Crystals of space group P4_2/mnm that contain oxygen: refractive index at 589 nm, band gap and mean nearest-neighbour distance

I computed refractive index at 589 nm, band gap and mean nearest-neighbour distance for 6 crystals of space group P4_2/mnm that contain oxygen with PBEsol, using VASP 6.6.1. The results are in the table. Unlike the other columns, the mean atomic mass needs no calculation. The formula gives it.

```
crystal  refractive index at 589 nm  band gap (eV)  mean atomic mass (u)  mean nearest-neighbour distance (Å)
LiO                             1.7           3.10                  11.5                                 1.71
NaO                             1.7           2.24                  19.5                                 1.90
BeO                             1.8           7.05                  12.5                                 1.62
KO                              1.8           1.81                  27.5                                 2.04
Ta2PdO6                         2.4           0.00                  62.7                                 2.00
Ta2ZnO6                         2.6           2.80                  58.1                                 1.99
```

A higher mean atomic mass tends to go with a higher refractive index at 589 nm, though not in every case. One exception: NaO has a higher mean atomic mass than BeO, 19.5 u against 12.5 u, but its refractive index at 589 nm is lower, 1.7 against 1.8.